I calculated the density of states near the Fermi level and density for 15 crystals that contain nickel with PBEsol, using VASP 6.6.1, and list the results below. The mean atomic mass needs no calculation. I derived it from the formula of each crystal.

| crystal | structure | DOS within 0.2 eV of the Fermi level (states/eV per atom) | mean atomic mass (u) | density (g/cm³) |
|---|---|---|---|---|
| Co4Ni2Ru | Cm | 1.322 | 64.88 | 9.943 |
| CoNiCu | Cm | 1.095 | 60.39 | 9.367 |
| ZrNi2 | cubic Laves | 1.027 | 69.54 | 8.540 |
| Ni3O2 | R-3m | 0.869 | 41.62 | 6.402 |
| MnFeNi3Pt3 | P-4m2 | 0.796 | 109.01 | 14.253 |
| LaNiSi | I4_1md | 0.758 | 75.23 | 6.333 |
| Al4Ni2W3 | C222 | 0.740 | 86.31 | 10.205 |
| NiAgAsCl | R3m | 0.660 | 69.23 | 6.633 |
| NaScNi4Si2 | P-6m2 | 0.576 | 44.86 | 4.980 |
| NiPdSi | P3m1 | 0.499 | 64.40 | 8.490 |
| HfNiIr2Si4 | Pm | 0.468 | 91.75 | 10.324 |
| Ni3Sn2Sb2 | C2/m | 0.423 | 93.86 | 8.771 |
| Al3NiRh2 | P4/mmm | 0.420 | 57.58 | 7.527 |
| CrNiBi2O6 | R3 | 0.409 | 62.46 | 8.980 |
| Al6NiCu2 | P-3m1 | 0.326 | 38.63 | 4.155 |

Of all entries, MnFeNi3Pt3 shows the highest density (14.253 g/cm³) and Al6NiCu2 the lowest (4.155 g/cm³). I see a general tendency for density and mean atomic mass to increase together. CoNiCu and LaNiSi go against this: CoNiCu has the higher density of the two (9.367 g/cm³ against 6.333 g/cm³), yet its mean atomic mass is lower (60.39 u against 75.23 u). LaNiSi is less dense than CoNiCu even though its atoms are heavier. The reason is that they take up more room, with a volume per atom of 19.7 Å³ against 10.7 Å³, and density is the mean atomic mass divided by the volume per atom.